Table of crystals of space group Pmma with formation energy, maximum atomic spin moment, band gap on the k-point mesh and lattice parameter c

The following table holds formation energy, maximum atomic spin moment, band gap on the k-point mesh and lattice parameter c of 7 crystals of space group Pmma, as computed with PBE+U in VASP. A gap below 0.1 eV counts as zero.

```
crystal     formation energy (eV/atom)  max. spin moment of an atom (μB)  gap on the k-point mesh (eV)  c (Å)
BaVF5                           -3.676                              1.90                          2.41   5.28
KV2InF10                        -3.085                              1.90                          2.68   6.50
CsSc2CrF10                      -3.783                              2.91                          3.46   6.84
RbIn2FeF10                      -2.836                              4.43                          3.70   6.77
RbCr3F10                        -2.951                              2.91                          2.30   6.50
EuCrC3                           0.189                              6.68                          0.00   5.63
KCrIn2F10                       -2.939                              2.92                          3.33   6.62
```

The table shows the formation energy mostly following the maximum atomic spin moment: larger maximum atomic spin moment, higher formation energy. CsSc2CrF10 and KV2InF10 do not fit the tendency. With the larger maximum atomic spin moment (2.91 μB against 1.90 μB), CsSc2CrF10 still has the lower formation energy (-3.783 eV/atom against -3.085 eV/atom).